We calculated the Drude plasma energy and volume per atom of 10 crystals that contain molybdenum with PBEsol in the unnamed code, and the table collects the results.

\begin{tabular}{lrrr}
\hline
crystal & structure & Drude plasma energy (eV) & volume per atom (Å³) \\
\hline
HfMoSi & Fmmm & 3.67 & 15.9 \\
WMoGe & P3m1 & 3.98 & 15.4 \\
Zr3Mo2 & R-3m & 4.25 & 19.0 \\
TiMoN & R3m & 4.27 & 11.9 \\
TiAl2Mo & I4/mmm & 5.01 & 15.2 \\
Mo2PN & P-6m2 & 5.22 & 11.9 \\
AlMo3 & Cu3Au type & 5.84 & 15.1 \\
Pt2WMo & P4/mmm & 6.33 & 15.0 \\
TaWMo & I4mm & 7.01 & 16.1 \\
W3Mo2 & R-3m & 7.93 & 15.6 \\
\hline
\end{tabular}

The Drude plasma energy and the volume per atom vary here without a clear connection.